Each row of the table below is one of 9 point defects in crystals that contain lanthanum. The columns give the outward shift of the neighbours, maximum shift of a host atom and defect formation energy, which we calculated with MACE-MPA-0 in MACE.

```json
[
  {"crystal": "LaMg4Si3", "crystal structure": "P4/mmm", "defect": "Si vacancy (9-fold site), cell of 31 atoms", "mean outward shift of neighbours (Å)": -0.185, "max. shift of a host atom (Å)": 0.185, "defect formation energy (eV)": 1.4},
  {"crystal": "LaCe2O3", "crystal structure": "P-3m1", "defect": "O vacancy (next to 6 Ce), cell of 23 atoms", "mean outward shift of neighbours (Å)": 0.027, "max. shift of a host atom (Å)": 0.028, "defect formation energy (eV)": 6.9},
  {"crystal": "LaYAl2O6", "crystal structure": "Imm2", "defect": "Y vacancy, cell of 39 atoms", "mean outward shift of neighbours (Å)": 0.295, "max. shift of a host atom (Å)": 0.363, "defect formation energy (eV)": 11.2},
  {"crystal": "LaCrAsS", "crystal structure": "P4/nmm", "defect": "As-on-Cr antisite, cell of 32 atoms", "mean outward shift of neighbours (Å)": 0.314, "max. shift of a host atom (Å)": 0.826, "defect formation energy (eV)": 0.1},
  {"crystal": "LaYP2O8", "crystal structure": "I-4m2", "defect": "O vacancy (site 1 of 2), cell of 35 atoms", "mean outward shift of neighbours (Å)": -0.128, "max. shift of a host atom (Å)": 0.205, "defect formation energy (eV)": 5.1},
  {"crystal": "Ba2LaNbO6", "crystal structure": "C2/m", "defect": "La-on-Ba antisite, cell of 30 atoms", "mean outward shift of neighbours (Å)": -0.310, "max. shift of a host atom (Å)": 0.333, "defect formation energy (eV)": -1.0},
  {"crystal": "LiLaIn6", "crystal structure": "P4/mmm", "defect": "La-on-Li antisite, cell of 32 atoms", "mean outward shift of neighbours (Å)": 0.101, "max. shift of a host atom (Å)": 0.119, "defect formation energy (eV)": -1.0},
  {"crystal": "LaAs", "crystal structure": "rock salt", "defect": "As vacancy, cell of 53 atoms", "mean outward shift of neighbours (Å)": 0.160, "max. shift of a host atom (Å)": 0.160, "defect formation energy (eV)": 2.7},
  {"crystal": "La5Sn3", "crystal structure": "P6_3/mcm", "defect": "La vacancy (15-fold site), cell of 31 atoms", "mean outward shift of neighbours (Å)": 0.002, "max. shift of a host atom (Å)": 0.231, "defect formation energy (eV)": 2.1}
]
```

We looked for a trend between the outward shift of the neighbours and the maximum shift of a host atom and did not find one in this table. The largest maximum shift of a host atom in the table belonged to the As-on-Cr antisite in LaCrAsS, with 0.826 Å, and the smallest to the O vacancy in LaCe2O3, with 0.028 Å. Each defect was neutral, and each defect energy was taken relative to the pure elements with which atoms were exchanged.